# Computed outward shift of the neighbours, gap between filled and empty levels and maximum shift of a host atom for point defects in crystals that contain tin

For 8 point defects in crystals that contain tin, the outward shift of the neighbours, gap between filled and empty levels and maximum shift of a host atom were calculated with LDA. The calculations were performed with CP2K, and the results are collected in the table.

```
crystal    crystal structure                                                                defect  mean outward shift of neighbours (Å)  gap between filled and empty levels (eV)  max. shift of a host atom (Å)
Sn4Se3S5                P3m1                     Se-on-Sn antisite (site 2 of 4), cell of 36 atoms                                 -0.02                                     0.526                          0.057
Sn4Te2SeS               P2/m  S vacancy, −1.5% biaxial strain in the (001) plane, cell of 31 atoms                                 -0.07                                     0.000                          0.082
CdSnAs2                P-4m2                                   As-on-Sn antisite, cell of 32 atoms                                 -0.11                                     0.000                          0.108
Sn3Se2S                P-3m1                           Sn vacancy (next to 6 Se), cell of 23 atoms                                  0.02                                     0.000                          0.109
Ge3SnO8                 Cmmm                     Sn-on-Ge antisite (site 1 of 2), cell of 24 atoms                                  0.10                                     1.819                          0.122
Ge7Sn                 Pmn2_1                                   Ge-on-Sn antisite, cell of 32 atoms                                 -0.11                                     0.000                          0.133
PbSnS2                  Amm2                             S vacancy (5-fold site), cell of 23 atoms                                 -0.11                                     0.000                          0.395
Sn4SeS7                   Cm                             S vacancy (site 3 of 7), cell of 23 atoms                                  0.01                                     0.312                          0.617
```

The outward shifts of the neighbours and gaps between filled and empty levels in the table are broadly correlated: crystals with a larger outward shift of the neighbours mostly show a larger gap between filled and empty levels. Counter to this tendency, the gap between filled and empty levels of the Sn vacancy in Sn3Se2S (0.000 eV) is smaller than that of the Se-on-Sn antisite in Sn4Se3S5 (0.526 eV), even though the outward shift of the neighbours of the Sn vacancy in Sn3Se2S is larger (0.02 Å vs -0.02 Å).